Computed degree of spin polarisation near the Fermi level, net spin moment per atom and Fermi velocity for crystals that contain platinum

The table lists degree of spin polarisation near the Fermi level, net spin moment per atom and Fermi velocity for 17 crystals that contain platinum, all calculated with r2SCAN in the unnamed code. The crystal structures were relaxed beforehand with another method, PBE.

```
crystal      structure  degree of spin polarisation (%)  net moment per atom (μB)  mean Fermi velocity (×10⁵ m/s)
Ni2PdPt           Pmmm                             70.8                       0.6                             2.9
Ni2Pt           I4/mmm                             70.4                       0.6                             3.4
NiPt              C2/m                             69.9                       0.6                             3.2
CoNi2Pt           C2/m                             70.3                       1.0                             3.1
MnPtTe2          P-3m1                              6.9                       1.0                             6.2
CoNiPdPt          Pmmm                             72.1                       1.0                             3.4
CoNiPt            P3m1                             68.4                       1.0                             3.7
FeHgPt2         P4/mmm                             58.8                       1.0                             4.7
MnPt3       Cu3Au type                             20.2                       1.2                             4.7
CoPt            P4/mmm                             62.6                       1.2                             4.5
FeCoNiPt          P4mm                             68.3                       1.5                             3.0
DyPtBi    half-Heusler                             94.1                       1.6                             0.5
FePt            P4/mmm                             54.8                       1.8                             5.5
GdZnHgPt         F-43m                              3.4                       1.8                             7.5
GdAgHgPt         F-43m                             20.2                       1.8                             7.2
GdCdHgPt         F-43m                              6.2                       1.8                             7.4
Fe2CoPt           Immm                             61.7                       2.1                             3.9
```

On the whole, the crystals with a higher Fermi velocity are those with a lower degree of spin polarisation near the Fermi level, with some exceptions. Against the trend, the degree of spin polarisation near the Fermi level of Ni2Pt (70.4 %) is higher than that of FeCoNiPt (68.3 %), even though the Fermi velocity of Ni2Pt is higher, 3.4 ×10⁵ m/s against 3.0 ×10⁵ m/s. Looking at the Fermi velocity alone, the range runs from 0.5 ×10⁵ m/s for DyPtBi to 7.5 ×10⁵ m/s for GdZnHgPt.

Calculations of this kind do not show whether all of these crystals can be made, and some of them exist only on paper.